### Calculated formation energy and Young's modulus of crystals that contain aluminium

The following table contains calculated values of the formation energy and Young's modulus for 12 crystals that contain aluminium. The calculations were carried out in UPET with PET-MAD-S 1.6.

```
crystal	structure	formation energy (eV/atom)	Young's modulus (GPa)
Sc2Al3GaIn2N8	C2/m	-1.031	351.9
Al6P5N	P31m	-0.783	140.9
Al12SbAsP10	Amm2	-0.663	111.7
Al2GaH9	P-3m1	0.090	107.3
AlGa5Sb3P3	Cm	-0.342	95.3
AlGa4InAs6	P3m1	-0.434	92.0
Al8Sb3AsP4	R3m	-0.459	90.1
Al2Ga4Sb2PN3	Pm	-0.294	88.5
Al2Ga2SbN3	Pm	-0.540	87.2
Al2Ga2Sb3As	P3m1	-0.291	79.9
Al3GaSb4	Pm	-0.245	71.2
LiLu4AlSe8	F-43m	-1.827	64.9
```

In this set of crystals, the formation energy shows no clear dependence on the Young's modulus. In this set, the formation energy is highest for Al2GaH9 and lowest for LiLu4AlSe8, with values of 0.090 eV/atom and −1.827 eV/atom.